### Data on electron affinity and minimum direct gap for films that contain aluminium

Using CP2K at the PBE level, we calculated the electron affinity and minimum direct gap of 10 films that contain aluminium. The table summarizes the results.

```
crystal	crystal structure	film	electron affinity (eV)	minimum direct gap (eV)
ScAlO3(11-20)	R3c	5.1 Å	2.7	3.77
YScAlInN4(010)	Cm	7.0 Å	2.7	1.50
AlPO4(100)	I-4	5.1 Å	2.7	5.65
LaLu2AlO6(11-20)	–	8 Å, Al at the surface	3.0	3.64
Al4SbAs3(010)	Cm	4.1 Å	3.8	1.98
AlGaInAs3(010)	Imm2	4.2 Å	3.9	1.35
AlInP2(11-20)	R3m	8.1 Å	4.1	1.78
AlInO3(11-20)	R3m	9.8 Å	4.5	1.31
AlAs(110)	zinc blende	10.1 Å	4.5	1.32
Al5As4P(11-20)	R3m	6.0 Å	5.1	0.34
```

In most cases, the minimum direct gap is smaller where the electron affinity is larger. Compared with YScAlInN4(010), LaLu2AlO6(11-20) has a larger electron affinity, 3.0 eV against 2.7 eV, and nevertheless a larger minimum direct gap, 3.64 eV against 1.50 eV. Crystals that contain arsenic, 4 in number, average 4.3 eV in electron affinity, while the rest average 3.3 eV.